### Crystals of space group Pmn2_1 that contain germanium compared by mean nearest-neighbour distance, shear modulus, Poisson's ratio and transverse speed of sound

For 10 crystals of space group Pmn2_1 that contain germanium we give the mean nearest-neighbour distance, shear modulus, Poisson's ratio and transverse speed of sound. All values were computed with PET-OMat-S using UPET.

\begin{tabular}{lrrrr}
\hline
crystal & mean nearest-neighbour distance (Å) & shear modulus (GPa) & Poisson's ratio & transverse speed of sound (km/s) \\
\hline
Fe4Co2SiGe & 2.427 & 92 & 0.314 & 3.37 \\
Ti2CoNiGe2 & 2.449 & 73 & 0.296 & 3.21 \\
NiIrSiGe & 2.392 & 70 & 0.311 & 2.64 \\
NiRuGe2 & 2.425 & 69 & 0.308 & 2.80 \\
MoGeO5 & 1.839 & 63 & 0.321 & 3.68 \\
CoPdGe2 & 2.418 & 52 & 0.333 & 2.45 \\
NiPdGe2 & 2.441 & 43 & 0.342 & 2.26 \\
TiCoGe2 & 2.480 & 42 & 0.356 & 2.42 \\
TiIrGe2 & 2.551 & 40 & 0.369 & 2.03 \\
AuPdGe2 & 2.583 & 24 & 0.387 & 1.52 \\
\hline
\end{tabular}

Crystals with a higher Poisson's ratio mostly have a lower shear modulus. Compare Fe4Co2SiGe with NiRuGe2: the Poisson's ratio is 0.314 and 0.308 respectively, so Fe4Co2SiGe has the higher Poisson's ratio, yet its shear modulus is higher (92 GPa against 69 GPa). Averaged over the 3 crystals that contain palladium, the shear modulus is 40 GPa, against 64 GPa for the rest. These results say nothing about whether every crystal listed can actually be made. Some of them exist only on paper.